The maximum gap near the Fermi level and maximum shift of a host atom of point defects in crystals that contain yttrium from calculation

Below are the maximum gap near the Fermi level and maximum shift of a host atom of 9 point defects in crystals that contain yttrium, all calculated with r2SCAN using the unnamed code.

\begin{tabular}{lrrrr}
\hline
crystal & crystal structure & defect & max. gap near the Fermi level (eV) & max. shift of a host atom (Å) \\
\hline
YScInN3 & P3m1 & Y-on-Sc antisite, cell of 24 atoms & 1.514 & 0.071 \\
YSc4InN6 & C2 & In-on-Sc antisite (site 1 of 4), cell of 36 atoms & 1.351 & 0.075 \\
LaY3O6 & P3m1 & La-on-Y antisite (site 3 of 3), cell of 30 atoms & 4.554 & 0.108 \\
YSiTe3 & – & Y vacancy, sheet, cell of 39 atoms & 1.106 & 0.120 \\
La5YO9 & Cm & O vacancy (site 4 of 9), cell of 44 atoms & 3.462 & 0.143 \\
Y2CS & R-3m & Y vacancy, cell of 27 atoms & 0.575 & 0.229 \\
YGaO3 & R32 & Ga-on-Y antisite, cell of 40 atoms & 3.571 & 0.375 \\
YTaSi2O8 & I-4m2 & Si vacancy (site 1 of 2), cell of 35 atoms & 2.439 & 0.500 \\
Y2GaInN4 & R-3m & Y interstitial, cell of 33 atoms & 0.744 & 4.651 \\
\hline
\end{tabular}

The maximum shift of a host atom is largest for the Y interstitial in Y2GaInN4 (4.651 Å) and smallest for the Y-on-Sc antisite in YScInN3 (0.071 Å). In this table, the maximum shift of a host atom and the maximum gap near the Fermi level show no clear relation.